### Computed bulk modulus, density, volume per atom and band gap for crystals of two elements

Each row holds one of 7 crystals of two elements, together with its bulk modulus, density, volume per atom and band gap. The values come from revPBE calculations run in ABINIT.

```
crystal             bulk modulus (GPa)  density (g/cm³)  volume per atom (Å³)  band gap (eV)
ZnTe (zinc blende)                  40            5.263                  30.4           1.05
MgSe (rock salt)                    57            4.013                  21.4           1.83
Si5C3 (P-43m)                      154            2.856                  12.8           0.00
AlRh (CsCl type)                   188            7.867                  13.7           0.00
AlIr (CsCl type)                   227           13.143                  13.8           0.00
Si3C5 (P-43m)                      232            3.204                   9.3           1.40
SiC3 (P-4m2)                       270            3.270                   8.1           1.37
```

On the whole, bulk modulus and volume per atom move in opposite directions: where the bulk modulus is higher, the volume per atom tends to be smaller. Against this tendency, AlIr has a higher bulk modulus than Si5C3 (227 GPa against 154 GPa) but a larger volume per atom (13.8 Å³ against 12.8 Å³). At the top end of the bulk modulus range stands SiC3 with 270 GPa. The bottom end is ZnTe with 40 GPa.

With revPBE, calculated volumes tend to be slightly too large, so densities come out slightly too low.